The table below lists the longitudinal speed of sound and Poisson's ratio of 9 crystals that contain boron, all calculated with SevenNet-l3i5 in SevenNet.

```
crystal,longitudinal speed of sound (km/s),Poisson's ratio
InBSb2 (R3m),3.3,0.351
Cd3BN3 (P4/mmm),4.3,0.377
La4B2N2O3 (Cm),5.3,0.333
YCo3NiB (P6/mmm),5.7,0.354
MnFe2NiB2 (Cmm2),7.1,0.317
GaBP2 (P-4m2),7.3,0.315
ZrVB2 (P4/mmm),7.5,0.233
InB2N3 (Cmc2_1),7.6,0.350
Al6GaBP8 (F-43m),7.7,0.286
```

Of all the crystals in the table, Cd3BN3 has the highest Poisson's ratio at 0.377, while ZrVB2 has the lowest at 0.233. The longitudinal speed of sound and the Poisson's ratio broadly move in opposite directions here, with a higher longitudinal speed of sound typically paired with a lower Poisson's ratio. InB2N3 and MnFe2NiB2 break the pattern: InB2N3 has the higher longitudinal speed of sound of the two (7.6 km/s versus 7.1 km/s), and still its Poisson's ratio (0.350) is higher than that of MnFe2NiB2 (0.317). ZrVB2 and InB2N3 match closely in longitudinal speed of sound (7.5 km/s versus 7.6 km/s) but are well apart in Poisson's ratio, where ZrVB2 has 0.233 and InB2N3 has 0.350. For the 3 crystals that contain nitrogen, the Poisson's ratio averages 0.353, whereas the other crystals come to 0.309 on average.

Not every crystal here is necessarily one that can be made. Calculations of this kind do not settle that question, and some entries exist only on paper.